Crystals of space group C2/c: calculated band gaps

Listed below are 10 crystals of space group C2/c together with their band gaps. These values were obtained from PBEsol calculations in CP2K. The calculations were performed on structures that had been relaxed beforehand with r2SCAN. The mean atomic mass is not a calculated result. It follows directly from the chemical formula.

| crystal | band gap (eV) | mean atomic mass (u) |
|---|---|---|
| AuO | 0.0 | 106.5 |
| Al2SiO5 | 5.8 | 20.3 |
| InCuW2O8 | 0.7 | 56.2 |
| YTaO4 | 4.1 | 55.6 |
| SiGe2 | 0.3 | 57.8 |
| SbO2 | 2.1 | 51.3 |
| CaZnSi2O6 | 4.2 | 25.8 |
| CdSi2SnO6 | 2.9 | 38.3 |
| CuSi2SnO6 | 0.8 | 33.4 |
| CaMgSi2O6 | 5.0 | 21.7 |

The band gap tends to decrease as the mean atomic mass increases. Crystals whose mean atomic mass is higher mostly show a smaller band gap. This does not hold for YTaO4 and CuSi2SnO6. The mean atomic mass is 55.6 u for YTaO4 and 33.4 u for CuSi2SnO6, whereas the band gap is 4.1 eV for YTaO4 and 0.8 eV for CuSi2SnO6, so that the band gap of YTaO4 is larger. InCuW2O8 and YTaO4 have almost equal mean atomic masses, 56.2 u and 55.6 u. Their band gaps, however, are clearly different: 0.7 eV and 4.1 eV. The band gap ranges from 0.0 eV for AuO to 5.8 eV for Al2SiO5.